For 18 crystals that contain chlorine, we calculated the band gap and volume per atom with PBE, using GPAW. The results are collected in the table that follows. Unlike the other columns, the mean atomic mass requires no calculation of the crystal. The formula alone fixes it.

```
crystal       structure  mean atomic mass (u)  band gap (eV)  volume per atom (Å³)
CrCoCl2F2          Cmmm                  36.6          0.000                  15.7
Ga7CCl12            R-3                  46.3          0.000                  22.2
NaCl          rock salt                  29.2          5.039                  22.9
LiGaAsCl     I2_12_12_1                  46.8          1.212                  23.6
Na2BrCl            R-3m                  40.3          4.182                  25.1
AlAuAsCl            R3m                  83.6          0.897                  25.9
Mg2BiCl             R3m                  73.3          0.000                  27.8
RbK3Cd4Cl12       Im-3m                  53.9          1.780                  28.9
CsLiCl2          P4/nmm                  52.7          5.068                  29.3
Ag2BrCl            P3m1                  82.8          1.137                  29.6
BaCl2              Pnma                  69.4          5.120                  30.4
Cs2Li2BrCl3       P-4m2                  58.2          4.580                  30.8
K2WBr5Cl           I4mm                  77.4          0.000                  31.8
RbLaAsCl            R3m                  83.7          1.869                  34.7
CsPbCl3             R3m                  89.3          2.128                  37.5
RbNaICl            P4mm                  67.7          3.722                  39.4
Rb2Sr2I3Cl3        Pmmm                  83.3          3.562                  45.4
CsBaBr2Cl        P4/mmm                  93.1          4.145                  48.5
```

There is a general tendency in the table for a larger volume per atom to go along with a higher mean atomic mass. One exception is Cs2Li2BrCl3. Its volume per atom of 30.8 Å³ is larger than the 25.9 Å³ of AlAuAsCl, but its mean atomic mass, at 58.2 u, is lower than that of AlAuAsCl, at 83.6 u. On average, the volume per atom is 37.1 Å³ for the 4 crystals that contain rubidium and 28.6 Å³ for the remaining ones. The crystals CsLiCl2 and Ag2BrCl have nearly the same volume per atom, 29.3 Å³ and 29.6 Å³, yet their mean atomic mass differs clearly: 52.7 u against 82.8 u. Of all the crystals in the table, CsBaBr2Cl has the largest volume per atom, at 48.5 Å³, and CrCoCl2F2 has the smallest, at 15.7 Å³.